**Crystals that contain germanium, calculated mean nearest-neighbour distance and density**

Below are the mean nearest-neighbour distance and density of 10 crystals that contain germanium. The values come from PET-MAD-S 1.6 calculations done in UPET 0.3.1, not from measurement. The column with the mean atomic mass needs no calculation, since the formula fixes it.

```
crystal     structure  mean nearest-neighbour distance (Å)  mean atomic mass (u)  density (g/cm³)
IrRuGe2        Pmn2_1                               2.4848                 109.6             12.2
ZrGeSb         P4/nmm                               2.8569                  95.2              7.4
RuGe        CsCl type                               2.6067                  86.8             10.6
CaGe2          P6_3mc                               2.6980                  61.8              4.4
Ni4SiGe         P-6m2                               2.3264                  55.9              8.4
GeSn3O8          Immm                               1.9624                  46.4              6.8
GeSn3O8          Pmmm                               1.9899                  46.4              6.7
Ge2SnN4        P2_1/m                               1.8628                  45.7              5.5
Si3Ge2C            Cm                               2.1019                  40.3              3.9
Si2Ge3SnN8         C2                               1.7771                  36.1              5.3
```

The mean nearest-neighbour distance ranges from 1.7771 Å for Si2Ge3SnN8 to 2.8569 Å for ZrGeSb. In most cases, the crystal with the larger mean nearest-neighbour distance also has the higher mean atomic mass. Compare CaGe2 and IrRuGe2: CaGe2 has a larger mean nearest-neighbour distance, 2.6980 Å against 2.4848 Å, and still its mean atomic mass of 61.8 u is lower than the 109.6 u of IrRuGe2.